**Ionisation energy, electron affinity, minimum direct gap and surface energy of films with (10-10) faces**

For 7 films with (10-10) faces, I ran PBE calculations in GPAW and collected the ionisation energy, electron affinity, minimum direct gap and surface energy in the table below.

```
crystal          crystal structure    film  ionisation energy (eV)  electron affinity (eV)  minimum direct gap (eV)  surface energy (J/m²)
LiI(10-10)                wurtzite   4.0 Å                    6.62                    1.85                      4.8                  0.088
ZnTe(10-10)               wurtzite   3.8 Å                    5.43                    3.33                      2.1                  0.179
Mg3Te2Se(10-10)             P6_3mc   7.8 Å                    5.71                    3.44                      2.3                  0.287
Zn2SeS(10-10)               P6_3mc   3.4 Å                    5.78                    3.54                      2.2                  0.247
PbSnS2(10-10)                 R-3m   6.0 Å                    4.55                    4.05                      0.5                  0.277
CdTe(10-10)                 P3_221   5.3 Å                    5.16                    4.16                      1.0                  0.226
InN(10-10)                wurtzite  15.5 Å                    5.15                    4.99                      0.2                  1.196
```

There is a tendency for the electron affinity to be larger where the surface energy is higher. The trend breaks for Mg3Te2Se(10-10) and CdTe(10-10). Although Mg3Te2Se(10-10) has the higher surface energy of the two (0.287 J/m² and 0.226 J/m²), its electron affinity is smaller, at 3.44 eV against 4.16 eV.